The table below lists the density, density of states near the Fermi level and mean nearest-neighbour distance of 11 crystals that contain hafnium, as calculated with PBE in VASP 6.6.1.

| crystal | density (g/cm³) | DOS within 0.2 eV of the Fermi level (states/eV per atom) | mean nearest-neighbour distance (Å) |
|---|---|---|---|
| Sr2HfRuO6 (I4/m) | 7.0 | 0.28 | 2.138 |
| HfNbSi2 (Pmmn) | 8.1 | 0.43 | 2.637 |
| HfNiSi2 (Pmn2_1) | 8.6 | 0.28 | 2.462 |
| HfTiBN (R3m) | 8.9 | 0.22 | 2.240 |
| HfTi3TaN5 (R3m) | 9.2 | 0.40 | 2.162 |
| Hf2TaNiSi4 (Pm) | 9.4 | 0.45 | 2.472 |
| HfTaSi2 (Pmmn) | 10.2 | 0.41 | 2.634 |
| ZrHf4C5 (R-3m) | 11.4 | 0.14 | 2.327 |
| Hf4C3N (R-3m) | 12.8 | 0.15 | 2.286 |
| Hf6GaPb (Pm-3) | 13.1 | 1.04 | 2.830 |
| HfPb (CsCl type) | 13.5 | 1.29 | 3.134 |

In general, crystals with a higher density of states near the Fermi level also have a larger mean nearest-neighbour distance, although the relation is not strict. The tendency is not followed by Sr2HfRuO6 and ZrHf4C5. Here Sr2HfRuO6 has the higher density of states near the Fermi level, 0.28 states/eV per atom compared with 0.14 states/eV per atom, while its mean nearest-neighbour distance of 2.138 Å is smaller than the value of 2.327 Å for ZrHf4C5. The highest density of states near the Fermi level in the table belongs to HfPb (1.29 states/eV per atom). The lowest belongs to ZrHf4C5 (0.14 states/eV per atom). As is usual for PBE, the volumes are slightly larger than measured. The densities are correspondingly slightly too low.